Results for crystals that contain lithium: band gap and volume per atom

We calculated the band gap and volume per atom of 8 crystals that contain lithium with r2SCAN+SOC, using VASP 6.6.1, and the results are given below.

```
crystal     structure  band gap (eV)  volume per atom (Å³)
LiF         rock salt          10.31                   7.9
LiCl        rock salt           7.26                  16.7
LiBr        rock salt           5.70                  20.6
Li3Au           Fm-3m           0.00                  15.2
LiI         rock salt           4.65                  27.3
Li2Se    antifluorite           3.35                  17.9
Li3Cd           Fm-3m           0.00                  18.3
Li3Pt           Fm-3m           0.00                  13.7
```

The values showed no evident connection between volume per atom and band gap.